We calculated the mean nearest-neighbour distance and maximum zone-centre phonon frequency without LO shift of 12 crystals that contain phosphorus. The method was GFN1-xTB, and the program was tblite.

```
crystal     structure  mean nearest-neighbour distance (Å)  max. phonon at Γ, no LO shift (cm⁻¹)
In3As2P          Pmm2                               2.6010                                   336
In4AsP3         I-42m                               2.5884                                   342
Ga2In2SbP3       P3m1                               2.5204                                   361
Ga3As2P          P3m1                               2.4670                                   312
AlGa2As2P       I-4m2                               2.4341                                   352
Al3SbAsP3        Pmm2                               2.4076                                   410
Al5As2P3          R3m                               2.3963                                   426
Al3AsP2         P-4m2                               2.3945                                   425
Al4AsP3            Pm                               2.3907                                   394
Al3BAsP3         Pmm2                               2.2849                                   581
Al2In2P3N        Pmm2                               2.2592                                   450
Al5B2P7          Imm2                               2.2278                                   565
```

The maximum zone-centre phonon frequency without LO shift of Al3BAsP3 is the highest in this set, at 581 cm⁻¹. At the other end, Ga3As2P has a maximum zone-centre phonon frequency without LO shift of 312 cm⁻¹. Mean nearest-neighbour distance and maximum zone-centre phonon frequency without LO shift tend to move in opposite directions. Where the mean nearest-neighbour distance is larger, the maximum zone-centre phonon frequency without LO shift is usually lower. Compare In4AsP3 with Ga3As2P. The mean nearest-neighbour distance is 2.5884 Å for In4AsP3 and 2.4670 Å for Ga3As2P. The maximum zone-centre phonon frequency without LO shift, however, is 342 cm⁻¹ for In4AsP3 and 312 cm⁻¹ for Ga3As2P, so that of In4AsP3 is higher. 8 crystals in the table contain aluminium. Their mean maximum zone-centre phonon frequency without LO shift is 450 cm⁻¹. The remaining crystals average 338 cm⁻¹.